Band gaps across crystals that contain indium

We ran r2SCAN in GPAW 26.7.0 on 8 crystals that contain indium. What came out is the band gaps you see in the table. The structures weren't relaxed with the same method. That was done beforehand with PBE. The mean atomic mass is just the formula, worked out. No calculation needed.

| crystal | structure | band gap (eV) | mean atomic mass (u) |
|---|---|---|---|
| SrAlInS4 | Ama2 | 3.22 | 51.1 |
| Sc5InN6 | R32 | 1.57 | 35.3 |
| In2CdO4 | spinel | 1.38 | 58.0 |
| AlInCu2O4 | P2/m | 1.23 | 41.6 |
| Al2In2Sb3As | Pmm2 | 0.53 | 90.5 |
| CuInS2 | I-42d | 0.24 | 60.6 |
| In2PN | P-4m2 | 0.00 | 68.7 |
| Ga2In2SbAs3 | Amm2 | 0.00 | 89.5 |

The band gap and the mean atomic mass mostly pull in opposite directions. The crystals with the larger band gap tend to have the lower mean atomic mass. But look at Al2In2Sb3As and In2PN. Al2In2Sb3As has the larger band gap, 0.53 eV against 0.00 eV. Yet its mean atomic mass is higher: 90.5 u against 68.7 u. Mean band gap: 1.66 eV for the 3 crystals that contain aluminium, 0.64 eV for the others.